Crystals of three elements, with calculated density of states at the Fermi level and maximum atomic spin moment

This table gives the density of states at the Fermi level and maximum atomic spin moment of 10 crystals of three elements. The values come from PBEsol calculations run in FLEUR MaX-R8.1. A prior relaxation with PBE provided the structures for these calculations. No calculation was needed for the mean atomic mass. The formula determines it.

| crystal | mean atomic mass (u) | DOS at the Fermi level (states/eV per atom) | max. spin moment of an atom (μB) |
|---|---|---|---|
| CaRuO3 (cubic perovskite) | 37.83 | 0.48 | 1.12 |
| ZrVH4 (R-3m) | 24.37 | 0.49 | 0.00 |
| BaRuO3 (cubic perovskite) | 57.28 | 0.50 | 1.18 |
| Mn2AlGa (Pmmm) | 51.65 | 0.52 | 2.44 |
| RuPbO3 (cubic perovskite) | 71.25 | 0.54 | 1.01 |
| NaEuTl2 (P4/mmm) | 145.93 | 0.82 | 6.80 |
| FeCoNi2 (P4/mmm) | 58.04 | 0.85 | 2.78 |
| NaEuCd2 (P4/mmm) | 99.94 | 0.86 | 6.81 |
| NaEuZn2 (P4/mmm) | 76.43 | 0.86 | 6.76 |
| FeCoPd2 (P4/mmm) | 81.90 | 0.95 | 3.08 |

In most cases, the crystal with the higher mean atomic mass also has the higher density of states at the Fermi level. Some pairs break this pattern. NaEuTl2 and NaEuZn2 go against this tendency. NaEuTl2 has the higher mean atomic mass of the two (145.93 u against 76.43 u). Yet its density of states at the Fermi level is lower (0.82 states/eV per atom against 0.86 states/eV per atom). FeCoPd2 has the highest density of states at the Fermi level, with 0.95 states/eV per atom. CaRuO3 has the lowest, with 0.48 states/eV per atom.